Crystals that contain sulfur: density, bulk modulus and transverse speed of sound

Logged here are 13 crystals that contain sulfur with their density, bulk modulus and transverse speed of sound, computed at the LDA level using CP2K. Mean atomic masses are worked out from the formulae alone and are not part of the computed results.

| crystal | density (g/cm³) | mean atomic mass (u) | bulk modulus (GPa) | transverse speed of sound (km/s) |
|---|---|---|---|---|
| Cd2TeS (R-3m) | 6.9 | 96.1 | 72.00 | 2.04 |
| ZnS (P6_222) | 4.8 | 48.7 | 96.70 | 3.10 |
| NiS (rock salt) | 6.2 | 45.4 | 170.48 | 3.05 |
| ZnHgSeS (R3m) | 6.7 | 94.3 | 65.89 | 1.77 |
| Cd3PbS4 (Pm-3m) | 6.7 | 84.1 | 79.22 | 2.33 |
| In2TeS (Pmn2_1) | 6.0 | 97.3 | 32.24 | 1.76 |
| Zn2HgSeS2 (P3m1) | 6.1 | 79.1 | 72.67 | 2.03 |
| CdS (wurtzite) | 4.9 | 72.2 | 64.18 | 1.91 |
| Cd2SeS (R-3m) | 6.7 | 84.0 | 80.77 | 2.31 |
| Hg4TeS3 (I-42m) | 8.0 | 128.3 | 57.43 | 1.36 |
| BPS4 (I-4) | 2.6 | 28.3 | 45.98 | 3.44 |
| CuInS2 (P-4m2) | 5.0 | 60.6 | 82.63 | 2.38 |
| ZnSn3S4 (Pm-3m) | 5.4 | 68.7 | 68.54 | 2.46 |

- The transverse speed of sound is highest for BPS4 (3.44 km/s) and lowest for Hg4TeS3 (1.36 km/s).
- Transverse speed of sound and mean atomic mass broadly run against each other here: a higher transverse speed of sound usually comes with a lower mean atomic mass.
- It does not hold for Cd3PbS4 against CdS: transverse speed of sound 2.33 km/s against 1.91 km/s, but mean atomic mass 84.1 u against 72.2 u, so the mean atomic mass of Cd3PbS4 is higher.
- Averaged over the 3 crystals that contain tellurium, the transverse speed of sound is 1.72 km/s. For the remainder the average is 2.48 km/s.